### Crystals that contain titanium: calculated formation energy and mean nearest-neighbour distance

Using UPET 0.3.1 with PET-OMat-S, formation energy and mean nearest-neighbour distance were calculated for 6 crystals that contain titanium. The table gives the results.

```
crystal     structure  formation energy (eV/atom)  mean nearest-neighbour distance (Å)
TiTaVC3          I4mm                       -0.67                                2.104
ZrTiCN            R3m                       -1.34                                2.218
TiTaCo2Ru2       Imm2                       -0.19                                2.569
TiPd           P4/nmm                       -0.53                                2.627
Ti3Ta2Cu5        P3m1                        0.14                                2.659
TiTaNbMo3        Cmm2                       -0.07                                2.728
```

The formation energy ranges from -1.34 eV/atom for ZrTiCN to 0.14 eV/atom for Ti3Ta2Cu5. In general, mean nearest-neighbour distance and formation energy go up together here, with a few departures. Not every pair fits. ZrTiCN has 2.218 Å for the mean nearest-neighbour distance and TiTaVC3 has 2.104 Å, but the formation energy of ZrTiCN (-1.34 eV/atom) is lower than that of TiTaVC3 (-0.67 eV/atom).